Screening results: volume per atom, formation energy and band gap for crystals of three elements

This table brings together the volume per atom, formation energy and band gap of 9 crystals of three elements. The numbers come from calculations with PBE+D3 in GPAW 26.7.0. The mean atomic mass listed for each crystal is fixed by its formula and is not an outcome of the calculations.

| crystal | structure | volume per atom (Å³) | formation energy (eV/atom) | band gap (eV) | mean atomic mass (u) |
|---|---|---|---|---|---|
| LiHO | R3m | 7.7 | -1.54 | 4.814 | 8 |
| Si4SnC5 | I-4 | 11.4 | -0.03 | 1.635 | 29 |
| AlGa4P5 | Imm2 | 20.9 | -0.47 | 1.645 | 46 |
| AlGa2As3 | P3m1 | 23.4 | -0.40 | 0.654 | 65 |
| Ga3InAs4 | P-43m | 24.8 | -0.32 | 0.000 | 78 |
| GaIn2As3 | I-4m2 | 26.9 | -0.27 | 0.000 | 87 |
| In4Se3S | P3m1 | 29.0 | -0.56 | 0.361 | 91 |
| Bi2SeO2 | I4/mmm | 18.6 | -0.99 | 0.456 | 106 |
| HgZnTe2 | P3m1 | 31.5 | -0.26 | 0.000 | 130 |

Splitting the table helps here: crystals that contain indium (3 of them) average 0.120 eV in band gap, the remaining ones 1.534 eV. There is a general tendency for a larger volume per atom to come with a smaller band gap, with some exceptions. Compare In4Se3S with Ga3InAs4: the volume per atom is larger for In4Se3S (29.0 Å³ against 24.8 Å³), while the band gap is larger (0.361 eV against 0.000 eV).